Calculations with PBE+D3(BJ) in Quantum ESPRESSO gave the minimum direct gaps of 10 crystals that contain fluorine, which are collected in the table below. The mean atomic mass was determined from the chemical formula and not from the calculations.

```
crystal	structure	minimum direct gap (eV)	mean atomic mass (u)
H6CNF	R3m	6.7	5.7
Ca3CdF8	Pm-3m	5.2	32.1
SF4	P2_12_12_1	4.6	21.6
SeF4	P2_12_12_1	4.1	31.0
TeF4	P2_12_12_1	3.9	40.7
SnF4	P2/c	3.5	38.9
Br2Cl3F3	Cm	1.7	40.4
CaBiS2F	P4/nmm	0.8	66.4
AlCuF4	Cmmm	0.6	27.8
Au4AsF	P-43m	0.2	147.0
```

A lower mean atomic mass was usually found in the crystals whose minimum direct gap was larger. Compared with AlCuF4, TeF4 had a larger minimum direct gap, 3.9 eV against 0.6 eV, and yet a higher mean atomic mass, 40.7 u against 27.8 u, contrary to the tendency.